**Films with (110) faces: electron affinity, band gap and ionisation energy**

Below are electron affinity, band gap and ionisation energy of 15 films with (110) faces. All values were calculated with PBE in GPAW. The structures used here are PBEsol relaxations.

| crystal | crystal structure | film | electron affinity (eV) | band gap (eV) | ionisation energy (eV) |
|---|---|---|---|---|---|
| Si3Ge(110) | Pmn2_1 | 10.4 Å, H-capped | 3.6 | 1.4 | 4.9 |
| InAs(110) | – | 11 Å, As at the surface | 4.2 | 0.7 | 4.8 |
| ZnSe(110) | zinc blende | 8.0 Å | 3.7 | 2.0 | 5.7 |
| CdSe(110) | rock salt | 4.0 Å | 4.2 | 0.9 | 5.1 |
| GaAs(110) | zinc blende | 16.0 Å | 3.9 | 0.9 | 4.8 |
| MgCdS2(110) | P4/mmm | 10.6 Å | 4.4 | 0.5 | 4.8 |
| NaCl(110) | rock salt | 15.8 Å | 1.8 | 4.4 | 6.2 |
| BC2N(110) | P222_1 | 5.1 Å | 4.2 | 1.4 | 5.6 |
| SnS2(110) | I-42d | 6.1 Å | 5.3 | 1.1 | 6.5 |
| Li3Sb(110) | Fm-3m | 4.6 Å | 2.9 | 0.5 | 3.4 |
| Ga2InAs3(110) | Cmc2_1 | 4.0 Å | 3.5 | 1.9 | 5.4 |
| BeO(110) | P4_2/mnm | 8.2 Å | 1.0 | 5.9 | 6.9 |
| SiC(110) | zinc blende | 13.9 Å, H-capped | 3.3 | 1.7 | 5.0 |
| SnO2(110) | I4_1/amd | 5.7 Å | 4.9 | 2.1 | 7.0 |
| HfSnS4(110) | Imma | 10.2 Å | 5.0 | 1.2 | 6.2 |

The ionisation energy and the band gap tend to rise together: a higher ionisation energy mostly comes with a larger band gap. Compare SnS2(110) and Ga2InAs3(110): the ionisation energy is higher for SnS2(110) (6.5 eV, against 5.4 eV), but the band gap is smaller (1.1 eV, against 1.9 eV). The tendency also fails for HfSnS4(110) and SiC(110). With 6.2 eV against 5.0 eV, HfSnS4(110) has the higher ionisation energy, while its band gap is smaller: 1.2 eV against 1.7 eV. 3 crystals here contain tin. Their ionisation energy averages 6.6 eV, against 5.2 eV for the others. BeO(110) and SnO2(110) match in ionisation energy (6.9 eV against 7.0 eV) but not in band gap (5.9 eV against 2.1 eV).